# Longitudinal speed of sound, estimated Vickers hardness and bulk modulus of crystals of three elements

For 7 crystals of three elements I computed the longitudinal speed of sound, estimated Vickers hardness and bulk modulus with MACE-MPA-0. The calculations were carried out in MACE, and the table summarizes the results.

```
crystal           longitudinal speed of sound (km/s)  estimated Vickers hardness (GPa)  bulk modulus (GPa)
In3As2P (Pmm2)                                 4.190                               3.5                  58
Si3Ge3Sn2 (Pm)                                 4.855                               4.7                  64
GeSn3C2 (C222_1)                               4.699                               5.4                  91
Si8Ge7C (F-43m)                                5.525                               5.5                  68
Al3SbP2 (Imm2)                                 6.434                               5.7                  80
Al3AsP2 (Cc)                                   7.324                               6.4                  94
Al2GaN3 (Cmc2_1)                               8.723                              16.1                 174
```

Crystals with a higher estimated Vickers hardness tend to have a higher longitudinal speed of sound as well, although the trend is not strict. The trend breaks down for GeSn3C2 relative to Si3Ge3Sn2. Its estimated Vickers hardness is higher, at 5.4 GPa against 4.7 GPa, but its longitudinal speed of sound is lower, at 4.699 km/s against 4.855 km/s. In this set, the estimated Vickers hardness is highest for Al2GaN3 and lowest for In3As2P, at 16.1 GPa and 3.5 GPa respectively.